### Crystals of three elements compared by minimum direct gaps

Below are 6 crystals of three elements. Their minimum direct gaps were calculated using HSE06 as implemented in VASP. All structures were relaxed with r2SCAN before these calculations. The mean atomic mass is not a calculated result but follows from the formula.

```
crystal   structure  mean atomic mass (u)  minimum direct gap (eV)
ZnBeS2          R3m                 34.63                      4.5
MgZrS3           Cm                 42.34                      1.3
Ca3SiSe        P3m1                 45.46                      1.5
HfSiC2         P3m1                 57.65                      2.1
Ca2AuSb     Heusler                 99.72                      0.3
ZnHg3Te4      P-43m                147.19                      0.3
```

In most cases a crystal with a larger minimum direct gap has a lower mean atomic mass. Not every pair fits. HfSiC2 has a minimum direct gap of 2.1 eV and MgZrS3 one of 1.3 eV, yet the mean atomic mass of HfSiC2 (57.65 u) is higher than that of MgZrS3 (42.34 u).